## The maximum atomic spin moment and distance to the site's neighbours of selected point defects in crystals that contain tin, as calculated

The table below collects the maximum atomic spin moment and distance to the site's neighbours for 12 point defects in crystals that contain tin. Every value comes from an r2SCAN+rVV10 calculation carried out in the unnamed code.

```
crystal     crystal structure                      defect  max. spin moment of an atom (μB)  mean distance to neighbours (Å)
SrSnB2O6                  R-3  Bi-doped, cell of 40 atoms                             0.132                           2.2141
GeSn2Se5S                   –             16.7% In, sheet                             0.149                           2.7008
SnSe2               CdI2 type  Cu-doped, cell of 27 atoms                             0.255                           2.5471
Ga2SnI6                    R3  In-doped, cell of 36 atoms                             0.332                           3.1839
SnS2                CdI2 type                    16.7% Li                             0.390                           2.5308
SnS                      Pnma  Rh-doped, cell of 32 atoms                             0.512                           2.4278
ZnAg2SnS4               I-42m   V-doped, cell of 32 atoms                             1.072                           2.2337
Cu2ZnSnSe4                I-4  Ni-doped, cell of 40 atoms                             1.244                           2.3419
AuSn                NiAs type  Re-doped, cell of 32 atoms                             2.523                           2.7583
FeCu2SnS4                Fmm2  Ag-doped, cell of 32 atoms                             3.202                           2.4816
MnCo2Sn               Heusler  Pb-doped, cell of 32 atoms                             3.472                           2.6051
SnO                    P4/nmm  Fe-doped, cell of 32 atoms                             3.499                           1.9886
```

Of all entries, Fe-doped SnO has the largest maximum atomic spin moment, at 3.499 μB, while Bi-doped SrSnB2O6 has the smallest maximum atomic spin moment, at 0.132 μB. In this table, the maximum atomic spin moment and the distance to the site's neighbours show no clear relation to each other. A close match in maximum atomic spin moment does not imply a close match in distance to the site's neighbours, as the comparison of Pb-doped MnCo2Sn and Fe-doped SnO shows: their maximum atomic spin moments are 3.472 μB and 3.499 μB, their distances to the site's neighbours 2.6051 Å and 1.9886 Å.